# Results for crystals of space group C2/m that contain oxygen: band gap on the k-point mesh, volume per atom and net spin moment per atom

The following table holds band gap on the k-point mesh, volume per atom and net spin moment per atom of 8 crystals of space group C2/m that contain oxygen, as computed with PBE+U in VASP. Gaps under 0.1 eV are given as zero.

```
crystal      gap on the k-point mesh (eV)  volume per atom (Å³)  net moment per atom (μB)
Mn2CoCu3O6                           0.00                 11.85                      0.83
VMn6TlO12                            0.00                 10.81                      1.21
Cr2NiCu3O6                           0.00                 11.45                      0.58
Y5V2O12                              0.73                 12.98                      0.05
Na2Cr2O3F2                           0.97                 13.09                      0.67
Ca2CoAsO6                            1.05                 11.00                      0.00
V3CrCdO10                            1.45                 15.49                      0.20
Cs4Rb2Co2O5                          1.51                 25.06                      0.00
```

We see a general tendency for a larger net spin moment per atom to go with a smaller band gap on the k-point mesh. Na2Cr2O3F2 and Cr2NiCu3O6 do not fit the tendency. With the larger net spin moment per atom (0.67 μB against 0.58 μB), Na2Cr2O3F2 still has the larger band gap on the k-point mesh (0.97 eV against 0.00 eV).